Computed values for crystals that contain rhodium: longitudinal speed of sound and transverse speed of sound

This table covers 17 crystals that contain rhodium. For each, the longitudinal speed of sound and transverse speed of sound were computed with PBEsol. The unnamed code was used.

| crystal | structure | longitudinal speed of sound (km/s) | transverse speed of sound (km/s) |
|---|---|---|---|
| TiRh7 | Fm-3m | 6.5 | 3.8 |
| Al4Ni3Rh | P4/mmm | 6.5 | 3.3 |
| Nb6CoRh | Pm-3 | 6.0 | 3.1 |
| Rh3Ru | Cu3Au type | 6.7 | 3.9 |
| Al3NiCuRh | Amm2 | 5.9 | 3.0 |
| Ta2Al5Rh | P4/mmm | 5.7 | 3.1 |
| Nb5VCoRh | Pmm2 | 6.1 | 3.2 |
| V3Rh5 | Amm2 | 6.4 | 3.4 |
| Rh2Ru | Immm | 6.8 | 4.0 |
| RhSi | P2_13 | 6.6 | 3.3 |
| Al2RhRu | Heusler | 6.9 | 3.9 |
| RhRu | P4/mmm | 6.8 | 4.0 |
| TiAlCuRh | P4mm | 6.0 | 3.1 |
| LaRh2 | cubic Laves | 4.6 | 2.2 |
| Rh7Sn | Fm-3m | 6.0 | 3.3 |
| Al4RhRu3 | Im-3m | 6.8 | 3.8 |
| AlNiRh | P3m1 | 6.2 | 3.3 |

The transverse speed of sound and the longitudinal speed of sound tend to rise together. A higher transverse speed of sound is mostly found with a higher longitudinal speed of sound. One exception is V3Rh5 compared with RhSi: V3Rh5 has the higher transverse speed of sound of the two (3.4 km/s against 3.3 km/s), yet its longitudinal speed of sound is lower (6.4 km/s against 6.6 km/s).